We calculated the density, minimum direct gap and volume per atom of 9 crystals that contain indium with PBE, using GPAW 26.7.0. The table collects the results. The mean atomic mass is read off the formula. It is not an output of the calculations.

| crystal | structure | density (g/cm³) | minimum direct gap (eV) | mean atomic mass (u) | volume per atom (Å³) |
|---|---|---|---|---|---|
| AlInO3 | Imma | 6.101 | 1.77 | 37.96 | 10.33 |
| InAlN2 | Pna2_1 | 5.402 | 1.52 | 42.45 | 13.05 |
| KInSO | Pmm2 | 3.395 | 0.40 | 50.49 | 24.70 |
| InCu7O4 | P2/m | 5.838 | 0.73 | 51.97 | 14.78 |
| AlIn5N6 | P31m | 6.348 | 0.20 | 57.09 | 14.94 |
| Ga2InP3 | I-4m2 | 4.200 | 0.96 | 57.86 | 22.88 |
| Al2InSb3 | Imm2 | 4.637 | 0.64 | 89.01 | 31.87 |
| Li2LuInI6 | Fm-3m | 3.611 | 2.20 | 106.51 | 48.97 |
| InI | P6_3/mmc | 3.723 | 2.12 | 120.86 | 53.91 |

Crystals with a higher density mostly have a smaller volume per atom. AlIn5N6 and InAlN2 go against this. AlIn5N6 has the higher density, 6.348 g/cm³ to 5.402 g/cm³, while its volume per atom of 14.94 Å³ is larger than the 13.05 Å³ of InAlN2. The larger volume per atom of AlIn5N6 would lower its density, but its atoms are heavier, 57.09 u on average against 42.45 u for InAlN2. Since density is mean atomic mass over volume per atom, that is enough to make AlIn5N6 the denser crystal. The density ranges from 3.395 g/cm³ for KInSO up to 6.348 g/cm³ for AlIn5N6.